Crystals of three elements and their net spin moments per atom

We calculated the net spin moments per atom of 10 crystals of three elements with PBEsol, using VASP, and the results are collected in the table. The crystal structures were relaxed beforehand with PBE. The mean atomic mass comes straight from the formula and is not an outcome of the calculations.

```
crystal            net moment per atom (μB)  mean atomic mass (u)
Fe3Co2Pt (Cmmm)                       2.035                  80.1
Co2NiRh (Pmm2)                        1.226                  69.9
GaCo2Sn (P4/mmm)                      0.344                  76.6
FeNiW6 (Pm-3)                         0.268                 152.2
MnNiO3 (R-3)                          0.197                  32.3
TiInF4 (P-43m)                        0.167                  39.8
CaNi2Se4 (spinel)                     0.148                  67.6
Sc3FeC4 (Immm)                        0.068                  29.8
CdCoO2 (Pmmm)                         0.000                  50.8
MnGa2O4 (spinel)                      0.000                  36.9
```

- There is a tendency here: where the mean atomic mass is higher, the net spin moment per atom is mostly larger as well.
- One exception is CdCoO2 compared with MnNiO3. Although the mean atomic mass of CdCoO2 is higher, at 50.8 u against 32.3 u, its net spin moment per atom of 0.000 μB is smaller than the 0.197 μB of MnNiO3.
- The 4 crystals that contain cobalt have a mean net spin moment per atom of 0.901 μB, the others one of 0.141 μB.